Ionisation energy, band gap and electron affinity, calculated for films that contain hafnium

Below are 11 films that contain hafnium with their ionisation energy, band gap and electron affinity. All values were calculated with PBEsol using VASP 6.6.1.

| crystal | crystal structure | film | ionisation energy (eV) | band gap (eV) | electron affinity (eV) |
|---|---|---|---|---|---|
| Zr3Hf2O10(001) | – | 8 Å, Hf at the surface | 5.4 | 3.171 | 2.181 |
| Cs2HfS3(010) | P2_1/m | 5.8 Å | 4.2 | 1.765 | 2.459 |
| ZrHf2O6(010) | – | 8 Å, Zr at the surface | 3.6 | 2.057 | 1.509 |
| HfGeO4(001) | I4_1/a | 7.9 Å | 7.6 | 3.537 | 4.064 |
| HfGeN2O(010) | Cc | 12.3 Å | 4.9 | 1.897 | 2.977 |
| Hf3S2O4(100) | – | 8 Å, S at the surface | 6.6 | 1.529 | 5.055 |
| ZrHfS4(010) | P2_1/c | 6.3 Å | 6.7 | 2.172 | 4.576 |
| CaHfO2F2(11-20) | R3m | 3.7 Å | 5.9 | 4.325 | 1.556 |
| Y2HfO5(001) | Cmcm | 10.8 Å | 4.4 | 3.144 | 1.290 |
| HfPbO3(001) | Pnma | 5.8 Å | 5.5 | 3.557 | 1.914 |
| HfZnO3(11-20) | R3c | 5.3 Å | 6.6 | 2.722 | 3.858 |

On the whole, the electron affinity rises with the ionisation energy. For CaHfO2F2(11-20) and Cs2HfS3(010) the order is different: CaHfO2F2(11-20) has the higher ionisation energy (5.9 eV versus 4.2 eV), while its electron affinity (1.556 eV) is smaller than that of Cs2HfS3(010) (2.459 eV). A further exception is HfGeO4(001) against Hf3S2O4(100). HfGeO4(001) has the higher ionisation energy (7.6 eV against 6.6 eV), yet its electron affinity, at 4.064 eV, is smaller than the 5.055 eV of Hf3S2O4(100).